# Computed formation energy, density and mean nearest-neighbour distance for crystals of space group P3m1

This table collects calculated formation energy, density and mean nearest-neighbour distance for 9 crystals of space group P3m1, obtained with r2SCAN in VASP 6.6.1. The mean atomic mass is not a result of the calculations but follows from the formula.

\begin{tabular}{lrrrr}
\hline
crystal & formation energy (eV/atom) & mean atomic mass (u) & density (g/cm³) & mean nearest-neighbour distance (Å) \\
\hline
CdCo7O8 & -1.1165 & 41 & 5.54 & 1.9734 \\
MgZnCd2S4 & -1.0347 & 55 & 3.96 & 2.4401 \\
Cd2Hg2SeS3 & -0.4783 & 100 & 6.24 & 2.5722 \\
CoNiRuSi6 & -0.3627 & 43 & 5.34 & 2.3135 \\
Ga5InSbAs5 & -0.3618 & 80 & 5.37 & 2.4883 \\
AlGaSbAs & -0.3134 & 73 & 4.71 & 2.5141 \\
In3Ni2Cu3Pd4 & -0.2140 & 90 & 10.15 & 2.5836 \\
Ti2TaW3 & -0.0508 & 138 & 13.98 & 2.7411 \\
Ta3Re7 & 0.1403 & 185 & 19.44 & 2.7157 \\
\hline
\end{tabular}

Most crystals with a larger mean nearest-neighbour distance also show a higher formation energy. Cd2Hg2SeS3 has a larger mean nearest-neighbour distance than Ga5InSbAs5, 2.5722 Å against 2.4883 Å. Its formation energy is nevertheless lower, -0.4783 eV/atom against -0.3618 eV/atom. Ta3Re7 has the highest formation energy in the set, 0.1403 eV/atom, while CdCo7O8 has the lowest formation energy, -1.1165 eV/atom. For the 3 crystals that contain cadmium, the mean formation energy is -0.8765 eV/atom, against -0.1937 eV/atom for the rest.